### Calculated band gaps of crystals that contain oxygen

Calculated band gaps are given for 10 crystals that contain oxygen. The calculations used LDA and were run in GPAW with local orbitals. Structures were taken from a prior relaxation with PBE. Mean atomic masses in the table are derived from the formulae, not from the calculations.

| crystal | mean atomic mass (u) | band gap (eV) |
|---|---|---|
| VCoO4 (Cmmm) | 29 | 0.000 |
| MoTeO6 (Pmm2) | 40 | 0.000 |
| HfAg2WO6 (C2) | 67 | 1.215 |
| Nb2O5 (Cmmm) | 38 | 1.242 |
| Nb2O5 (Pbam) | 38 | 2.178 |
| SrTiSnPbO6 (P4_2/mmc) | 56 | 2.275 |
| SrTiSnPbO6 (F-43m) | 56 | 2.719 |
| GeO2 (P3_121) | 35 | 3.058 |
| Li2HfWO6 (C2) | 47 | 3.222 |
| HfSiO4 (F-43m) | 45 | 4.923 |

No clear relation between the band gap and the mean atomic mass is apparent in this table. For the 3 crystals in the table that contain hafnium, the band gap averages 3.120 eV. The remaining crystals average 1.639 eV.